The table below holds the minimum direct gap, surface energy, mean nearest-neighbour distance and electron affinity of 10 films that contain oxygen, obtained from r2SCAN calculations performed in the unnamed plane-wave code.

| crystal | crystal structure | film | minimum direct gap (eV) | surface energy (J/m²) | mean nearest-neighbour distance (Å) | electron affinity (eV) |
|---|---|---|---|---|---|---|
| Li2O(311) | antifluorite | 13.8 Å | 3.30 | 1.7 | 1.886 | 1.213 |
| Ag2O3(010) | Fdd2 | 9.7 Å | 0.50 | 1.2 | 1.973 | 6.451 |
| ScVO4(101) | I4_1/a | 4.4 Å | 3.76 | 0.6 | 1.754 | 4.026 |
| CdO(10-10) | wurtzite | 15.7 Å | 0.41 | 0.9 | 2.154 | 5.258 |
| TiZnO3(0001) | R-3 | 9.2 Å | 3.68 | 0.7 | 1.886 | 3.027 |
| Ga2O3(010) | Pbcn | 5.0 Å | 1.80 | 1.6 | 1.873 | 4.967 |
| WO3(11-20) | P6/mmm | 12.4 Å | 1.45 | 1.3 | 1.895 | 6.282 |
| SnO2(0001) | P3_221 | 8.4 Å | 2.43 | 0.6 | 1.948 | 5.345 |
| NbGaO4(010) | Cmmm | 10.0 Å | 2.13 | 0.5 | 1.946 | 5.393 |
| Ta2O5(100) | Cmmm | 3.9 Å | 3.61 | 0.7 | 1.876 | 3.564 |

Crystals with a larger minimum direct gap tend to have a smaller mean nearest-neighbour distance. Li2O(311) departs from this trend: its minimum direct gap of 3.30 eV exceeds the 1.80 eV of Ga2O3(010), yet its mean nearest-neighbour distance of 1.886 Å is larger than the 1.873 Å of Ga2O3(010). ScVO4(101) has the largest minimum direct gap in the table at 3.76 eV, while CdO(10-10) has the smallest at 0.41 eV.